Results for point defects in crystals that contain bismuth: defect formation energy, density of states near the Fermi level and outward shift of the neighbours

The table below lists the defect formation energy, density of states near the Fermi level and outward shift of the neighbours of 6 point defects in crystals that contain bismuth, calculated with PBEsol in the unnamed code.

```
crystal,crystal structure,defect,defect formation energy (eV),DOS within 0.4 eV of the Fermi level (states/eV per atom),mean outward shift of neighbours (Å)
Y2BiO2,I4/mmm,"Y vacancy, −0.75% biaxial strain in the (001) plane, cell of 24 atoms",7.353,0.227,0.193
Mg2BiO4,spinel,"Bi-on-Mg antisite, cell of 28 atoms",3.869,0.215,0.003
La3Pt3Bi4,I-43d,"Pt-on-Bi antisite, cell of 40 atoms",1.075,0.746,-0.007
YBi,rock salt,"Y vacancy, cell of 31 atoms",3.880,0.295,-0.072
PtBi2,Pa-3,"Pt vacancy, cell of 23 atoms",0.906,0.486,-0.099
InBiSbAs,R3m,"As-on-Bi antisite, cell of 28 atoms",0.017,0.544,-0.221
```

As a rule, though not without exceptions, a larger outward shift of the neighbours is accompanied by a higher defect formation energy. Against this tendency, the Bi-on-Mg antisite in Mg2BiO4 has a larger outward shift of the neighbours than the Y vacancy in YBi (0.003 Å and -0.072 Å) but a lower defect formation energy (3.869 eV and 3.880 eV). The crystals the Y vacancy in Y2BiO2 and the As-on-Bi antisite in InBiSbAs mark the two ends of the range in outward shift of the neighbours, with 0.193 Å and -0.221 Å, respectively.